The data set covers 10 crystals that contain silver. Their transverse speed of sound, density, longitudinal speed of sound and Young's modulus are computed values, from PBEsol calculations run in the unnamed plane-wave code.

```
crystal,structure,transverse speed of sound (km/s),density (g/cm³),longitudinal speed of sound (km/s),Young's modulus (GPa)
Ag2SnTe2Se,Cmc2_1,1.43,6.069,3.2,34.3
TlCd2AgSe4,I-42m,1.48,6.263,3.3,38.0
AgBiPCl,Pmn2_1,1.64,6.856,3.1,48.4
SrIn2Ag,P4/mmm,1.67,7.166,3.2,52.2
Nb2Ag2N3F3,C2,1.77,6.524,4.6,57.8
BaAgBi,P6_3/mmc,1.77,7.864,3.0,61.5
Ba2Ag2BiAs,P-3m1,1.90,7.285,3.3,66.2
ZrAg,P4/mmm,2.05,8.734,4.3,99.3
Ag2SiO3,Pmmn,2.17,6.408,4.9,83.4
AgMo,Cmmm,2.28,10.744,5.0,153.3
```

AgMo has the highest density of all entries, at 10.744 g/cm³. At the other end is Ag2SnTe2Se, with 6.069 g/cm³. In most cases, the entries with a higher density are also those with a higher Young's modulus. The trend does not hold for SrIn2Ag and Ag2SiO3. Although SrIn2Ag has the higher density of the two (7.166 g/cm³ versus 6.408 g/cm³), its Young's modulus of 52.2 GPa is lower than that of Ag2SiO3 (83.4 GPa).